For 9 crystals of the CsCl type, the longitudinal speed of sound, Debye temperature and net spin moment per atom were calculated with r2SCAN, using VASP, and are collected in the table below.

<table>
<tr><th>crystal</th><th>longitudinal speed of sound (km/s)</th><th>elastic Debye temperature (K)</th><th>net moment per atom (μB)</th></tr>
<tr><td>FeCo</td><td>6.52</td><td>549</td><td>2.4</td></tr>
<tr><td>MnCo</td><td>6.54</td><td>544</td><td>2.0</td></tr>
<tr><td>CoSi</td><td>6.98</td><td>540</td><td>0.5</td></tr>
<tr><td>TiCo</td><td>6.46</td><td>507</td><td>0.4</td></tr>
<tr><td>FeRh</td><td>5.78</td><td>410</td><td>2.2</td></tr>
<tr><td>TiCu</td><td>5.61</td><td>375</td><td>0.5</td></tr>
<tr><td>HfCo</td><td>4.63</td><td>345</td><td>0.5</td></tr>
<tr><td>CoSn</td><td>4.03</td><td>174</td><td>0.5</td></tr>
<tr><td>HfCu</td><td>3.70</td><td>168</td><td>0.0</td></tr>
</table>

As a tendency, a higher Debye temperature goes with a higher longitudinal speed of sound. A few crystals may depart from it. An exception can be seen in FeCo and CoSi. With a Debye temperature of 549 K against 540 K, FeCo has the higher Debye temperature, and still its longitudinal speed of sound is lower: 6.52 km/s against 6.98 km/s for CoSi.